Crystals that contain iron compared by Fermi velocity, maximum atomic spin moment, degree of spin polarisation near the Fermi level and mean nearest-neighbour distance

For 7 crystals that contain iron, the Fermi velocity, maximum atomic spin moment, degree of spin polarisation near the Fermi level and mean nearest-neighbour distance were calculated with LDA, using SIESTA. The results are collected in the table that follows.

| crystal | mean Fermi velocity (×10⁵ m/s) | max. spin moment of an atom (μB) | degree of spin polarisation (%) | mean nearest-neighbour distance (Å) |
|---|---|---|---|---|
| Fe2TeSe (P4mm) | 2.57 | 1.65 | 21.9 | 2.4064 |
| CaFeO2 (P4/mmm) | 3.94 | 2.32 | 54.6 | 2.0064 |
| FeCo2Ni (P2/m) | 2.63 | 2.36 | 28.3 | 2.4297 |
| FeCo2Pt (P2/m) | 2.89 | 2.56 | 45.2 | 2.5301 |
| FeNiPd (Imm2) | 3.70 | 2.81 | 51.8 | 2.4973 |
| FeIr2Sn (Heusler) | 1.72 | 2.89 | 71.5 | 2.6779 |
| FeNiPd2 (P2/m) | 3.00 | 2.92 | 69.8 | 2.5792 |

Broadly speaking, mean nearest-neighbour distance and maximum atomic spin moment increase together in this table. The tendency does not hold everywhere. For Fe2TeSe, the mean nearest-neighbour distance is 2.4064 Å, above the 2.0064 Å of CaFeO2, but the maximum atomic spin moment of Fe2TeSe, 1.65 μB, is smaller than that of CaFeO2, 2.32 μB. A close match in mean nearest-neighbour distance does not guarantee a close match in maximum atomic spin moment. Fe2TeSe and FeCo2Ni lie at 2.4064 Å and 2.4297 Å in the one, yet at 1.65 μB and 2.36 μB in the other. The spread in mean nearest-neighbour distance is bounded by CaFeO2, at 2.0064 Å, and FeIr2Sn, at 2.6779 Å.